Below are volume per atom, formation energy and net spin moment per atom for 19 crystals that contain iron. The values come from PBE calculations run in VASP 6.6.1. Mean atomic masses come from the formulas, not from the calculations.

\begin{tabular}{lrrrr}
\hline
crystal & volume per atom (Å³) & formation energy (eV/atom) & net moment per atom (μB) & mean atomic mass (u) \\
\hline
Fe21Ge6Pb2 (Fm-3m) & 13.96 & 0.22 & 1.68 & 69.8 \\
Fe3GeC2 (P6\_3/mmc) & 9.96 & 0.21 & 0.34 & 44.0 \\
Fe2Cu9Bi2Sb (Amm2) & 15.63 & 0.21 & 0.00 & 87.4 \\
Fe2Pd (P-3m1) & 13.38 & 0.08 & 1.97 & 72.7 \\
V3Fe2CoSn3 (P-62c) & 15.62 & 0.08 & 0.03 & 75.5 \\
Fe2Co7Pt (P3m1) & 11.72 & 0.07 & 1.68 & 71.9 \\
ZnFeNiAu (Pmm2) & 13.84 & 0.06 & 0.81 & 94.2 \\
Fe5Co4Ni3Pt2 (P4mm) & 12.05 & -0.04 & 1.68 & 77.2 \\
Fe3Ni2Pt (P4/mmm) & 12.30 & -0.09 & 1.63 & 80.0 \\
TaV2Fe9 (P4/mmm) & 12.07 & -0.12 & 1.21 & 65.5 \\
Y8Fe5B12 (Imm2) & 13.77 & -0.20 & 0.16 & 44.8 \\
Ta3Fe2Rh (Cmmm) & 15.12 & -0.20 & 0.49 & 126.2 \\
LaFe4Sb12 (Im-3) & 22.78 & -0.23 & 0.06 & 107.3 \\
CaGa3Fe2 (Cmcm) & 17.15 & -0.27 & 0.00 & 60.2 \\
Zr6Ga16FeOs6 (Fm-3m) & 16.53 & -0.33 & 0.02 & 98.6 \\
SrFe9As3P2 (P6\_3/mmc) & 14.12 & -0.33 & 0.00 & 58.5 \\
YAl10Fe2 (Cmcm) & 15.62 & -0.36 & 0.00 & 36.2 \\
HfFeAs (Pnma) & 14.96 & -0.70 & 0.00 & 103.1 \\
CaHfFe2O6 (R32) & 10.66 & -2.12 & 0.60 & 42.6 \\
\hline
\end{tabular}

Split the table into the 3 crystals that contain platinum and the rest. The mean net spin moment per atom is 1.66 μB in the first group and 0.46 μB in the second. As a rule, where the net spin moment per atom is larger, the volume per atom is smaller. Fe21Ge6Pb2 and Fe3GeC2 go against this. Fe21Ge6Pb2 has the larger net spin moment per atom (1.68 μB against 0.34 μB), yet its volume per atom is larger: 13.96 Å³ against 9.96 Å³. Compared with measurement, PBE mostly gives slightly larger volumes and thus slightly lower densities. Whether every one of these crystals can be made is not shown by such calculations. Some are known only on paper.